Density, bulk modulus and mean nearest-neighbour distance of crystals of space group C2/m

For 8 crystals of space group C2/m, we calculated the density, bulk modulus and mean nearest-neighbour distance with PET-OMat-S, using UPET 0.3.1. The results are collected in the following table. No calculation is involved in the mean atomic mass. It is fixed by the formula.

```
crystal    density (g/cm³)  bulk modulus (GPa)  mean atomic mass (u)  mean nearest-neighbour distance (Å)
HfV2IrO8               7.5              227.49                 50.05                                 1.96
Co2IrRu               13.5              207.86                102.79                                 2.58
ScGaInN3               6.5              177.60                 45.25                                 2.20
TiTaAl6                5.1              118.03                 48.84                                 2.71
Al3Cu                  4.0               94.88                 36.12                                 2.67
NiSnP2O8               4.4               84.44                 30.61                                 1.62
V2NiSnO8               4.3               77.13                 33.94                                 1.79
LiNiAgTe2              5.6               39.88                 85.74                                 2.68
```

On the whole, a higher bulk modulus tends to come with a higher density. Al3Cu and LiNiAgTe2 go against this tendency. With a bulk modulus of 94.88 GPa, Al3Cu is above LiNiAgTe2 (39.88 GPa), while the density of Al3Cu, 4.0 g/cm³, is lower than that of LiNiAgTe2, 5.6 g/cm³. The highest bulk modulus in the table belongs to HfV2IrO8, with 227.49 GPa, and the lowest to LiNiAgTe2, with 39.88 GPa.